Mean nearest-neighbour distance, band gap, formation energy and effective electron mass for a set of crystals that contain oxygen

This data set holds 14 crystals that contain oxygen with their mean nearest-neighbour distance, band gap, formation energy and effective electron mass, all calculated with PBEsol using VASP.

\begin{tabular}{lrrrrr}
\hline
crystal & structure & mean nearest-neighbour distance (Å) & band gap (eV) & formation energy (eV/atom) & electron mass (mₑ) \\
\hline
Ca2Ga2HgO6 & R-3m & 1.912 & 0.6 & -1.6981 & 0.22 \\
Zn2SiSnO6 & R-3 & 1.923 & 2.3 & -1.8618 & 0.25 \\
TaMn2AlO6 & Fm-3m & 2.020 & 1.1 & -2.0335 & 0.27 \\
Na2ZnSnO4 & P1 & 2.140 & 1.4 & -1.6926 & 0.29 \\
ZnSiO3 & R32 & 1.838 & 3.2 & -2.1759 & 0.32 \\
RbKLa2Mg4O8 & I4/mmm & 2.202 & 1.0 & -2.4714 & 0.33 \\
Zr2TiPb3O9 & Pm & 2.049 & 2.5 & -2.5094 & 0.33 \\
LaYSc2O6 & P4/mmm & 2.165 & 2.5 & -3.3081 & 0.58 \\
Zr3HfO8 & I-42m & 2.068 & 4.1 & -3.5675 & 0.78 \\
Sr2TaAlO6 & P4/mcc & 2.086 & 2.8 & -3.1557 & 0.83 \\
La2Y2Sc3AlO12 & P-4 & 2.055 & 3.2 & -3.5004 & 0.89 \\
Ti3SiO8 & P3m1 & 1.725 & 3.4 & -2.9948 & 1.26 \\
NaLa2FeO6 & R-3 & 1.987 & 0.7 & -2.5030 & 1.36 \\
TiSi3O8 & C2 & 1.637 & 4.4 & -2.9115 & 4.75 \\
\hline
\end{tabular}

Where the effective electron mass was larger, the formation energy was mostly lower. NaLa2FeO6 and LaYSc2O6 did not fit this. The effective electron mass of NaLa2FeO6 was larger (1.36 mₑ against 0.58 mₑ), but its formation energy, -2.5030 eV/atom, was higher than the -3.3081 eV/atom of LaYSc2O6. Likewise, TiSi3O8 had a larger effective electron mass than Zr3HfO8, 4.75 mₑ compared with 0.78 mₑ. Its formation energy, at -2.9115 eV/atom, was nevertheless higher than the -3.5675 eV/atom recorded for Zr3HfO8. The effective electron mass was largest for TiSi3O8 and smallest for Ca2Ga2HgO6, with values of 4.75 mₑ and 0.22 mₑ. The mean effective electron mass was 2.11 mₑ for the 3 crystals that contain titanium and 0.56 mₑ for the rest.